# Computed basal-plane Drude plasma energy and maximum zone-centre phonon frequency without LO shift of crystals that contain rhodium

Each row of the table is one of 8 crystals that contain rhodium, and the columns give the basal-plane Drude plasma energy and maximum zone-centre phonon frequency without LO shift. All values come from calculations with PBEsol, run in the unnamed code. The calculations say nothing about whether all of these crystals can be made, and a few of them exist only on paper.

| crystal | structure | basal-plane Drude plasma energy (eV) | max. phonon at Γ, no LO shift (cm⁻¹) |
|---|---|---|---|
| TiAlNiRh | P4mm | 3.7 | 363 |
| RhO2 | rutile | 3.9 | 738 |
| TaAlRhRu | P4mm | 4.9 | 340 |
| NbAlRhRu | P4mm | 5.0 | 348 |
| Ag2RhIr | P3m1 | 6.1 | 227 |
| AgRh2Ru | P3m1 | 6.5 | 260 |
| CuRh3 | P-6m2 | 6.7 | 258 |
| TaRhRu2 | P4/mmm | 7.1 | 218 |

Of all crystals in the table, TaRhRu2 has the highest basal-plane Drude plasma energy (7.1 eV) and TiAlNiRh the lowest (3.7 eV). In most cases, a crystal whose basal-plane Drude plasma energy is higher has a maximum zone-centre phonon frequency without LO shift that is lower, although there are exceptions. RhO2 and TiAlNiRh go against this tendency. The basal-plane Drude plasma energy of RhO2 (3.9 eV) is higher than that of TiAlNiRh (3.7 eV), yet its maximum zone-centre phonon frequency without LO shift (738 cm⁻¹) is higher than the maximum zone-centre phonon frequency without LO shift of TiAlNiRh (363 cm⁻¹). For the 3 crystals in the table that contain aluminium, the basal-plane Drude plasma energy averages 4.5 eV, while the remaining crystals average 6.1 eV.